**Results for crystals that contain arsenic: densities of states near the Fermi level**

For 7 crystals that contain arsenic, the densities of states near the Fermi level were calculated with r2SCAN+D3(BJ), using GPAW. The results are given in the table below. The calculations were performed on crystal structures previously relaxed with PBE. The mean atomic mass in the table is not a result of the calculations. It follows directly from the formula.

```
crystal	structure	mean atomic mass (u)	DOS within 0.2 eV of the Fermi level (states/eV per atom)
Cu2AsF	P-4m2	55.3	0.3
Ga3As2N	P3m1	62.2	0.1
AlGaAsN	R3m	46.4	0.1
Ga3AsN2	Imm2	52.0	0.0
GaInAsN	Pmm2	68.4	0.2
GaInBAs3	P3m1	70.0	0.0
Li2PbAsN	P4/mmm	62.0	0.5
```

Knowing the mean atomic mass of a crystal in this table says little about its density of states near the Fermi level. The mean atomic mass of Ga3As2N (62.2 u) is close to that of Li2PbAsN (62.0 u), but the density of states near the Fermi level is clearly different, at 0.1 states/eV per atom against 0.5 states/eV per atom.